# Results: density and formation energy of crystals that contain sulfur

Listed below are 6 crystals that contain sulfur and their density and formation energy, each computed in VASP 6.6.1 with revPBE+D3(BJ).

| crystal | density (g/cm³) | formation energy (eV/atom) |
|---|---|---|
| AlGaS3 (R-3) | 3.718 | −0.980 |
| AlGa2InS6 (R3) | 4.260 | −0.829 |
| GaInS3 (R-3) | 4.706 | −0.706 |
| Cu2ZnSnS4 (I-42m) | 4.719 | −0.518 |
| ZnHgTeS (R3m) | 6.640 | −0.308 |
| Sb8Te10SeS (P-1) | 6.614 | −0.154 |

The lowest density was calculated for AlGaS3, 3.718 g/cm³, whereas ZnHgTeS reaches the highest density in the set, 6.640 g/cm³. When the crystals are compared in pairs, the one with the higher formation energy usually also has the higher density.

This does not hold for Sb8Te10SeS compared with ZnHgTeS. With a higher formation energy, −0.154 eV/atom versus −0.308 eV/atom, Sb8Te10SeS nonetheless has a lower density, 6.614 g/cm³ versus 6.640 g/cm³. A mean density of 4.228 g/cm³ is obtained for the 3 crystals that contain gallium, compared with 5.991 g/cm³ for the others.